The table below lists the band gaps of 8 crystals of two elements, calculated with DD-RSH-CAM in the unnamed plane-wave code. The structures themselves were relaxed with r2SCAN, not with the method used for the values. The formula alone determines the mean atomic mass, so that column is not a result of the calculations.

| crystal | structure | mean atomic mass (u) | band gap (eV) |
|---|---|---|---|
| GeO2 | P3_121 | 34.88 | 7.956 |
| CaO | rock salt | 28.04 | 7.173 |
| GeO2 | rutile | 34.88 | 5.411 |
| SnO2 | rutile | 50.24 | 4.280 |
| ZnS | P6_3mc | 48.72 | 4.074 |
| GaSe | Pnnm | 74.35 | 2.156 |
| InSe | Pnnm | 96.90 | 1.554 |
| PbTe | zinc blende | 167.40 | 1.055 |

There is a clear tendency in the table. Crystals whose band gap is larger usually have a mean atomic mass that is lower. One pair that goes against it is GeO2 (P3_121) (band gap 7.956 eV, mean atomic mass 34.88 u) and CaO (band gap 7.173 eV, mean atomic mass 28.04 u). GeO2 (P3_121) has the larger band gap, yet its mean atomic mass is higher.